## Surface energy, mean nearest-neighbour distance and work function in films with (100) faces

For 10 films with (100) faces, the surface energy, mean nearest-neighbour distance and work function given below were calculated with PBE using VASP.

```
crystal,crystal structure,film,surface energy (J/m²),mean nearest-neighbour distance (Å),work function (eV)
Ni2PI(100),Pmn2_1,5.2 Å,0.25,2.28,5.3
Zr2Au(100),I4/mmm,5.0 Å,1.70,2.90,3.7
NiCu2(100),C2/m,3.8 Å,1.73,2.41,4.8
In2Au(100),P4/nmm,7.1 Å,0.35,2.88,3.8
TaMo(100),Cmmm,8.1 Å,3.14,2.68,3.9
NiRuSi4(100),C2/m,12.5 Å,1.19,2.34,5.0
TaNbP2(100),Imm2,6.7 Å,2.61,2.46,4.7
TaInS2O2(100),Cmmm,10.1 Å,0.92,2.13,6.8
Ni2Si(100),Pnma,7.5 Å,1.77,2.31,4.7
MnFeNi2(100),I-4m2,5.3 Å,2.09,2.46,4.4
```

- Crystals with a larger work function generally have a smaller mean nearest-neighbour distance.
- NiCu2(100) departs from this: its work function is larger than that of Ni2Si(100) (4.8 eV against 4.7 eV), yet its mean nearest-neighbour distance is larger (2.41 Å against 2.31 Å).
- TaInS2O2(100) has the smallest mean nearest-neighbour distance (2.13 Å), and Zr2Au(100) the largest (2.90 Å).